**Crystals of space group R-3m that contain tungsten and their calculated mean nearest-neighbour distances**

In a series of UPET 0.3.1 calculations with PET-OMat-S, the mean nearest-neighbour distances were determined for 13 crystals of space group R-3m that contain tungsten, and the table summarizes the outcome. No calculation was needed for the mean atomic mass, which is obtained directly from the chemical formula. It should be kept in mind that such calculations cannot tell whether each of these crystals can be made, and several are known only on paper.

| crystal | mean nearest-neighbour distance (Å) | mean atomic mass (u) |
|---|---|---|
| Ti3WC4 | 2.17 | 46.94 |
| W2N | 2.18 | 127.23 |
| NbWC2 | 2.21 | 75.19 |
| Ta2Nb2WC5 | 2.22 | 79.16 |
| CoNiW4 | 2.40 | 142.16 |
| Ta2Nb2WSi5 | 2.56 | 87.20 |
| Ta2Nb2WGe5 | 2.61 | 109.47 |
| CrW4 | 2.70 | 157.47 |
| WMo | 2.72 | 139.90 |
| TiW4 | 2.73 | 156.65 |
| TaW6Mo | 2.74 | 172.49 |
| Ta2Ag3W3 | 2.80 | 154.63 |
| TaW | 2.85 | 182.39 |

Within the table, TaW has the largest mean nearest-neighbour distance, at 2.85 Å, while Ti3WC4 has the smallest, at 2.17 Å. Crystals with a larger mean nearest-neighbour distance tend to have a higher mean atomic mass as well, although the trend is not strict. One pair that departs from this trend is Ta2Nb2WC5 and W2N. Although the mean nearest-neighbour distance of Ta2Nb2WC5 is larger (2.22 Å compared with 2.18 Å), its mean atomic mass of 79.16 u is lower than the 127.23 u found for W2N. Another exception is found when Ta2Nb2WGe5 is compared with CoNiW4. With 2.61 Å against 2.40 Å, Ta2Nb2WGe5 has the larger mean nearest-neighbour distance of the two, yet its mean atomic mass is lower, namely 109.47 u as opposed to 142.16 u for CoNiW4. The series Ta2Nb2WC5 2.22 Å, Ta2Nb2WSi5 2.56 Å, Ta2Nb2WGe5 2.61 Å differs only in one element, which moves down a group of the periodic table, and the mean nearest-neighbour distance grows with every step. Ti3WC4 and W2N have nearly the same mean nearest-neighbour distance, 2.17 Å and 2.18 Å, but clearly different values of mean atomic mass, namely 46.94 u and 127.23 u.